None of the values in this table are measured. The band gap and electron affinity of these 13 films that contain selenium come from r2SCAN+rVV10 calculations carried out in VASP 6.6.1. Before these calculations, the structures had been relaxed with PBEsol, which is not the method used for the values here.

```
crystal           crystal structure                     film  band gap (eV)  electron affinity (eV)
SnSe2(110)                    I-42d                    8.2 Å          1.444                   4.758
SnPb4Se5(100)                I4/mmm                    8.6 Å          0.969                   3.621
Pb4Se3S(110)                 P4/mmm                    9.1 Å          0.927                   3.559
Zn2SeS(11-20)                   R3m                    7.8 Å          2.711                   3.434
PbSe(001)                 rock salt                    9.2 Å          0.955                   3.583
GeSnTeSe(11-20)                 R3m                    4.2 Å          0.947                   3.884
MgZnSe2(11-20)                 P3m1                    8.2 Å          2.964                   3.386
Bi2Se3(100)                    Pnma                   11.7 Å          1.233                   4.250
Sb4Te3Se3(110)                  P-1                   14.0 Å          0.483                   4.505
Sn4PbSe5(110)                I4/mmm                    6.0 Å          0.825                   3.216
Be3Te2Se(110)                     –  12 Å, Se at the surface          2.020                   3.407
Pb4TeSe2S(100)               I4/mmm                   15.4 Å          0.542                   3.799
Ge2SnSe2S(11-20)               P3m1                    7.9 Å          0.956                   3.988
```

If we sort the table by electron affinity, SnSe2(110) comes out on top with 4.758 eV and Sn4PbSe5(110) at the bottom with 3.216 eV. For this set of crystals, band gap and electron affinity appear to be unrelated.